### Calculated density, lattice parameter c, Poisson's ratio and transverse speed of sound of crystals of space group C222

Below, 6 crystals of space group C222 are listed together with their density, lattice parameter c, Poisson's ratio and transverse speed of sound. All values were obtained from calculations with Stillinger-Weber in LAMMPS.

```
crystal       density (g/cm³)  c (Å)  Poisson's ratio  transverse speed of sound (km/s)
Zn6Te4SeS                 5.4   5.90           0.3258                              2.28
ZnCdHgSe3                 6.5   5.93           0.3068                              1.96
Cd6TeSeS4                 5.2   5.96           0.2463                              2.56
ZnCd3HgTe4Se              6.3   6.31           0.3081                              1.80
Hg6Te4SeS                 8.1   6.28           0.3477                              1.40
Hg5TeSe2S2                8.1   6.06           0.3436                              1.55
```

Values of Poisson's ratio extend from 0.2463, calculated for Cd6TeSeS4, up to 0.3477, calculated for Hg6Te4SeS. As a rule, crystals whose Poisson's ratio is higher have a lower transverse speed of sound. One departure is seen for Zn6Te4SeS, whose Poisson's ratio of 0.3258 is higher than the 0.3068 of ZnCdHgSe3, while its transverse speed of sound of 2.28 km/s is higher than the 1.96 km/s of ZnCdHgSe3. Averaged over the 3 crystals that contain cadmium, the Poisson's ratio is 0.2871, compared with 0.3390 for the rest of the table.